What follows is a table of 8 point defects in crystals that contain oxygen together with their density of states near the Fermi level, outward shift of the neighbours and maximum shift of a host atom, each value calculated with PBE in VASP.

| crystal | crystal structure | defect | DOS within 0.4 eV of the Fermi level (states/eV per atom) | mean outward shift of neighbours (Å) | max. shift of a host atom (Å) |
|---|---|---|---|---|---|
| Sr2TiTaO6 | P4/mmm | Sr vacancy, cell of 29 atoms | 0.139 | 0.063 | 0.119 |
| TaVO4 | Cmmm | Ta vacancy, cell of 23 atoms | 0.236 | 0.224 | 0.315 |
| NaTiO2 | R-3m | Ti vacancy, cell of 27 atoms | 0.275 | 0.192 | 0.216 |
| Ba2Ca2Cu3HgO8 | P4/mmm | Ca vacancy, cell of 31 atoms | 0.319 | 0.122 | 0.232 |
| Ta3VO8 | Cmmm | O vacancy (site 1 of 3), cell of 23 atoms | 0.347 | -0.176 | 0.212 |
| IrWO6 | P4/mmm | W vacancy, cell of 31 atoms | 0.504 | 0.085 | 0.166 |
| SrIrO3 | Cmcm | O vacancy (4-fold site), cell of 29 atoms | 0.512 | -0.049 | 0.057 |
| Ir2RuWO8 | Pmmm | Ir vacancy (site 2 of 2), cell of 23 atoms | 0.551 | 0.190 | 0.224 |

As a broad tendency, the crystals with a larger outward shift of the neighbours are also the ones with a larger maximum shift of a host atom, though not in every case. One exception is the Sr vacancy in Sr2TiTaO6 compared with the O vacancy in Ta3VO8. Although the outward shift of the neighbours of the Sr vacancy in Sr2TiTaO6 is larger, at 0.063 Å against -0.176 Å, its maximum shift of a host atom of 0.119 Å is smaller than the 0.212 Å of the O vacancy in Ta3VO8. Another case that does not follow the tendency involves the Ti vacancy in NaTiO2 and the Ca vacancy in Ba2Ca2Cu3HgO8. The outward shift of the neighbours of the Ti vacancy in NaTiO2 is larger (0.192 Å against 0.122 Å), but its maximum shift of a host atom of 0.216 Å is smaller than that of the Ca vacancy in Ba2Ca2Cu3HgO8, which is 0.232 Å. The largest outward shift of the neighbours in this set belongs to the Ta vacancy in TaVO4 (0.224 Å), and the smallest outward shift of the neighbours belongs to the O vacancy in Ta3VO8 (-0.176 Å).